Density and lattice parameter a across crystals of space group P-4m2 that contain sulfur, calculated values

The table below lists the density and lattice parameter a of 9 crystals of space group P-4m2 that contain sulfur, which I calculated with LDA in SIESTA. The column with the mean atomic mass comes from the formula alone.

```
crystal  density (g/cm³)  mean atomic mass (u)  a (Å)
Hg2SeS              7.90                   128   4.23
Hg2TeS              8.01                   140   4.36
MoSnS4              5.09                    57   4.26
ZrTiS4              3.99                    45   4.25
Mg2SeS              2.75                    40   4.09
Pb2SO               8.90                   116   4.66
ZrSnS4              4.49                    56   4.35
TiSO                3.24                    32   3.34
HfSnS4              5.74                    71   4.31
```

- Of all entries, Pb2SO shows the largest lattice parameter a (4.66 Å), while TiSO shows the smallest lattice parameter a (3.34 Å).
- Crystals with a larger lattice parameter a tend to have a higher density as well, though not in every case.
- Not every crystal fits. Compared with Hg2SeS, ZrSnS4 has a larger lattice parameter a (4.35 Å versus 4.23 Å) but a lower density (4.49 g/cm³ versus 7.90 g/cm³).
- A close match in lattice parameter a does not mean a close match in density. Hg2SeS (4.23 Å) and ZrTiS4 (4.25 Å) show this, with densities of 7.90 g/cm³ and 3.99 g/cm³.